### Point defects in crystals that contain lanthanum with their calculated maximum gap near the Fermi level, distance to the site's neighbours and change in volume per atom

The table lists the maximum gap near the Fermi level, distance to the site's neighbours and change in volume per atom of 6 point defects in crystals that contain lanthanum. All values were calculated with r2SCAN+D3(BJ)-ATM in the unnamed code.

| crystal | crystal structure | defect | max. gap near the Fermi level (eV) | mean distance to neighbours (Å) | change in volume (%) |
|---|---|---|---|---|---|
| LaY3O6 | P3m1 | Zr-doped, cell of 40 atoms | 4.271 | 2.14 | -0.9 |
| La3SbO3 | C2/m | 16.7% Ge | 0.645 | 3.78 | -0.3 |
| La2O3 | P-3m1 | H-doped, cell of 45 atoms | 4.155 | 2.44 | -0.1 |
| Ba2LaTaO6 | R-3 | F-doped, cell of 30 atoms | 4.265 | 2.26 | 0.8 |
| LaGaO3 | R-3c | Ge-doped, cell of 30 atoms | 3.237 | 2.00 | 1.6 |
| LaTaO4 | Cmc2_1 | 12.5% Se | 2.281 | 2.71 | 12.7 |

At one end of the maximum gap near the Fermi level column stands Zr-doped LaY3O6 with 4.271 eV. At the other end stands La3SbO3 with 16.7% Ge with 0.645 eV. There is a broad trend in the table. A larger distance to the site's neighbours tends to go with a smaller maximum gap near the Fermi level, though not in every case. Not every crystal fits. F-doped Ba2LaTaO6 has the larger distance to the site's neighbours (2.26 Å, against 2.00 Å for Ge-doped LaGaO3) but the larger maximum gap near the Fermi level (4.265 eV, against 3.237 eV).